## Calculated electron affinity, ionisation energy and band gap for films that contain scandium

All values of electron affinity, ionisation energy and band gap in this table come from PBE calculations performed with CP2K on 7 films that contain scandium. Before these calculations, the structures had been relaxed with PBEsol.

```
crystal             crystal structure                   film  electron affinity (eV)  ionisation energy (eV)  band gap (eV)
Sc2O3(0001)                      R-3c                  9.4 Å                     4.0                     8.2           4.18
ScAlTeC(11-20)                    R3m                  7.6 Å                     3.5                     4.2           0.67
ScN(001)                    rock salt                  6.7 Å                     3.4                     3.5           0.15
Sc5Al3B2N10(11-20)                  –  8 Å, B at the surface                     3.0                     3.7           0.69
YSc2InN4(100)                   I-4m2                  4.6 Å                     2.6                     3.6           1.00
Sc2CO(11-20)                    P-6m2                  7.5 Å                     2.5                     2.8           0.27
ScAlMgO4(11-20)                   R3m                  8.1 Å                     1.9                     5.6           3.71
```

There is a general tendency for the ionisation energy to be higher where the band gap is larger. An exception is YSc2InN4(100): its band gap (1.00 eV) is larger than that of ScAlTeC(11-20) (0.67 eV), yet its ionisation energy, 3.6 eV, is lower than that of ScAlTeC(11-20) (4.2 eV).

Among these crystals, Sc2O3(0001) has the largest band gap, 4.18 eV, and ScN(001) the smallest band gap, 0.15 eV. The 3 crystals that contain oxygen have a mean band gap of 2.72 eV, compared with 0.63 eV for the rest.